Lattice parameter a, effective hole mass and minimum direct gap of crystals of space group P-4m2 that contain phosphorus

For this table we took 6 crystals of space group P-4m2 that contain phosphorus and ran LAK calculations in VASP to get their lattice parameter a, effective hole mass and minimum direct gap. The mean atomic mass in the table was not a calculated result. It followed directly from the formula.

| crystal | mean atomic mass (u) | a (Å) | hole mass (mₑ) | minimum direct gap (eV) |
|---|---|---|---|---|
| GaInAsP | 73 | 4.1470 | 0.162 | 1.02 |
| GaInP2 | 62 | 4.0481 | 0.228 | 1.64 |
| Al2SbP | 52 | 4.1465 | 0.267 | 1.25 |
| GaAlP2 | 40 | 3.8984 | 0.322 | 2.45 |
| GaBP2 | 36 | 3.5203 | 0.264 | 1.35 |
| B2PN | 17 | 2.9187 | 0.290 | 1.13 |

Looking down the lattice parameter a column, GaInAsP came out on top with 4.1470 Å, while B2PN was at the other end with 2.9187 Å. As a tendency rather than a strict rule, the crystals with the higher mean atomic masses also had the larger lattice parameters a. GaInP2 and Al2SbP were among the cases that broke the trend. With 62 u, GaInP2 had a mean atomic mass that was higher than the 52 u of Al2SbP, and still its lattice parameter a of 4.0481 Å was smaller than the 4.1465 Å of Al2SbP.